### Crystals of four elements: Young's modulus and volume per atom

The following table collects Young's modulus and volume per atom for 13 crystals of four elements. These are calculated values, obtained with MACE-MPA-0+D3(BJ) using MACE.

| crystal | Young's modulus (GPa) | volume per atom (Å³) |
|---|---|---|
| YAlGa2N4 (Cmm2) | 138.6 | 12.54 |
| Hf2Sn2Se3S5 (Cm) | 53.9 | 23.13 |
| ZrHf2SnS8 (P2/m) | 63.0 | 22.00 |
| WMo3TeS7 (P3m1) | 95.2 | 18.44 |
| In8Te2Se5S (Pm) | 34.1 | 31.23 |
| TaNbB2O8 (I-4m2) | 357.2 | 8.99 |
| LaTaSi2O8 (I-4m2) | 194.8 | 11.91 |
| BiSbTeSe2 (C2/m) | 41.4 | 29.12 |
| LaTi2AgO6 (P4/mmm) | 223.6 | 11.83 |
| AlGaInP3 (C222_1) | 101.8 | 22.05 |
| Y2AlIn2N5 (R-3m) | 221.6 | 12.46 |
| HfSi2SnO8 (Immm) | 331.3 | 10.05 |
| Y2AlInN4 (R3m) | 232.3 | 12.50 |

There is a tendency in the table for the Young's modulus to be lower where the volume per atom is larger. We should not read too much into this tendency. For Y2AlInN4 the volume per atom is 12.50 Å³ and for LaTaSi2O8 it is 11.91 Å³, so Y2AlInN4 has the larger volume per atom. Its Young's modulus, however, is higher, at 232.3 GPa against 194.8 GPa. Of all the crystals listed, TaNbB2O8 has the highest Young's modulus, at 357.2 GPa. The lowest Young's modulus belongs to In8Te2Se5S, at 34.1 GPa.